The table lists the maximum shift of a host atom and density of states near the Fermi level of 16 point defects in crystals that contain silicon, calculated with r2SCAN in the unnamed code.

```
crystal,crystal structure,defect,max. shift of a host atom (Å),DOS within 0.4 eV of the Fermi level (states/eV per atom)
V2Mo8Si3Ge3,C2,"Mo vacancy (9-fold site), cell of 31 atoms",0.23,0.62
ThSi2,I4_1/amd,"Th vacancy, cell of 29 atoms",0.04,0.61
TiSi,Pnma,"Ti vacancy, cell of 31 atoms",0.11,0.46
MoSiC2,P3m1,"Mo vacancy (site 2 of 2), cell of 31 atoms",0.14,0.40
Hf4Ti3IrSi8,Pm,"Hf-on-Ti antisite (site 1 of 3), cell of 32 atoms",0.06,0.40
Co3NiSi8,Cmmm,"Si vacancy (next to 3 Co and 1 Ni), cell of 23 atoms",0.03,0.34
NiPtSi2,Pm,"Pt vacancy (site 3 of 3), cell of 23 atoms",0.14,0.29
WSiGe,Cm,"Ge vacancy (next to 2 Ge, 3 Si and 5 W), cell of 35 atoms",0.20,0.29
Ni5Pt2IrSi8,Pm,"Pt-on-Ni antisite (site 4 of 5), cell of 32 atoms",0.11,0.24
CoNi3Si8,R-3m,"Si vacancy (site 1 of 4), cell of 35 atoms",0.05,0.21
Co2NiSi6,I4/mmm,"Co vacancy, cell of 35 atoms",0.09,0.20
Si3Ge2SnC2,P3m1,"C vacancy (next to 3 Si and 1 Sn), cell of 31 atoms",0.63,0.17
Si9GeC4,Cm,"Si interstitial, cell of 43 atoms",1.22,0.11
Si7Ge2SnC6,Pm,"C vacancy (site 5 of 6), cell of 31 atoms",1.34,0.10
WMoSi4,Cmmm,"W vacancy, cell of 47 atoms",0.07,0.08
Si2Ge7Sn,R3m,"Ge-on-Si antisite (next to 3 Ge and 1 Sn), cell of 40 atoms",0.04,0.04
```

For these crystals, the maximum shift of a host atom and the density of states near the Fermi level appear unrelated. The largest and smallest values of the maximum shift of a host atom are those of the C vacancy in Si7Ge2SnC6 (1.34 Å) and the Si vacancy in Co3NiSi8 (0.03 Å).